**Computed values of band gaps for crystals of space group Cm**

The table below contains 9 crystals of space group Cm, together with their band gaps as calculated in the unnamed code with PBEsol0. The structures entering these calculations were taken from an earlier relaxation with PBEsol. The mean atomic mass follows from the chemical formula alone and is not a result of the calculations.

| crystal | band gap (eV) | mean atomic mass (u) |
|---|---|---|
| Sc2AlGaSiO8 | 6.1 | 26.36 |
| ScGaO3 | 5.4 | 32.54 |
| NbVO5 | 3.9 | 31.98 |
| ScInN2 | 3.4 | 46.95 |
| InAlN2 | 3.0 | 42.45 |
| NbVMn2O7 | 2.5 | 33.25 |
| GaInN2 | 2.2 | 53.14 |
| ZnCd2HgSe4 | 1.2 | 100.83 |
| In3Ag5O4 | 0.2 | 78.98 |

Among these crystals, the band gap of Sc2AlGaSiO8 is the largest, at 6.1 eV. That of In3Ag5O4 is the smallest, at 0.2 eV. The table shows a tendency for the mean atomic mass to be lower in crystals whose band gap is larger. The tendency does not hold for every pair. For ScInN2, the band gap is larger than for NbVMn2O7 (3.4 eV and 2.5 eV), but the mean atomic mass is higher (46.95 u and 33.25 u).